Maximum zone-centre phonon frequency without LO shift, density and lattice parameter a across crystals with the zinc-blende structure

All values in the following table come from revPBE calculations in GPAW and give the maximum zone-centre phonon frequency without LO shift, density and lattice parameter a of 10 crystals with the zinc-blende structure.

```
crystal  max. phonon at Γ, no LO shift (cm⁻¹)  density (g/cm³)  a (Å)
GaN                                     546.9            5.634   4.62
BSb                                     577.6            5.950   5.29
GaP                                     346.6            3.856   5.58
GaAs                                    251.3            4.906   5.81
GeSn                                    214.2            5.197   6.25
AlSb                                    301.3            4.034   6.26
GaSb                                    207.6            5.188   6.26
GePb                                    164.5            6.820   6.48
GaBi                                    166.9            6.748   6.50
InSb                                    162.2            5.304   6.67
```

Crystals with a higher maximum zone-centre phonon frequency without LO shift mostly have a smaller lattice parameter a, although the trend is not strict. The tendency does not hold for AlSb and GeSn. Although the maximum zone-centre phonon frequency without LO shift of AlSb is higher (301.3 cm⁻¹ against 214.2 cm⁻¹), its lattice parameter a is larger than that of GeSn (6.26 Å against 6.25 Å). Measured volumes are usually slightly smaller than those from revPBE, so the calculated densities tend to be slightly too low.